Calculated work function and maximum atomic spin moment of sheets that contain vanadium

Here we compare 7 sheets that contain vanadium. For each, the table gives the work function and maximum atomic spin moment. These were calculated with PBE+D3(BJ), using VASP.

```
crystal,form,work function (eV),max. spin moment of an atom (μB)
VTeSe,4 layers,4.78,0.9
VTe2,4 layers,4.59,0.7
VAlSe4,single layer,5.52,0.2
VSeS,2 layers,4.90,0.9
VRhGe2Te6,2 layers,4.83,1.9
NbVSe4,2 layers,4.98,1.0
HfVSe4,single layer,5.35,1.2
```

Of all crystals in the table, VRhGe2Te6 has the largest maximum atomic spin moment, at 1.9 μB. The smallest maximum atomic spin moment belongs to VAlSe4, at 0.2 μB. In this table, knowing the maximum atomic spin moment of a crystal tells us little about its work function.